## Crystals that contain aluminium: elastic constant C12, electron–phonon coupling constant and Young's modulus

Collected below are 10 crystals that contain aluminium and their elastic constant C12, electron–phonon coupling constant and Young's modulus, each value the result of a PBEsol calculation in the unnamed plane-wave code.

| crystal | structure | C12 (GPa) | electron–phonon coupling λ | Young's modulus (GPa) |
|---|---|---|---|---|
| TaAl3Ru2 | P4mm | 123.07 | 0.37 | 276.65 |
| Ti2Al2Cu2PtIr | P-4m2 | 92.48 | 0.65 | 131.03 |
| Ta2Al3Co | R-3m | 95.23 | 0.38 | 293.45 |
| Hf2NbAlN4 | I-4m2 | 127.53 | 0.69 | 427.60 |
| AlCuAg2 | P3m1 | 101.83 | 0.29 | 102.69 |
| TiAlCu | I4mm | 104.80 | 0.26 | 174.68 |
| Hf2Al3Rh | R-3m | 82.45 | 0.42 | 226.60 |
| HfTi3Al2C2 | P3m1 | 65.16 | 0.17 | 272.98 |
| LaAl2 | cubic Laves | 34.42 | 0.64 | 118.33 |
| Al3CoNiRu | P3m1 | 127.04 | 0.16 | 254.62 |

Looking at electron–phonon coupling constant alone, Hf2NbAlN4 leads with 0.69, and Al3CoNiRu trails with 0.16. In this table, electron–phonon coupling constant and elastic constant C12 show no clear relation to each other. Take Ti2Al2Cu2PtIr and LaAl2. Their electron–phonon coupling constants almost coincide at 0.65 and 0.64, but their elastic constants C12, 92.48 GPa and 34.42 GPa, are clearly apart.

A word of caution: calculations like these do not show that each crystal can be made, and some have never existed outside of paper.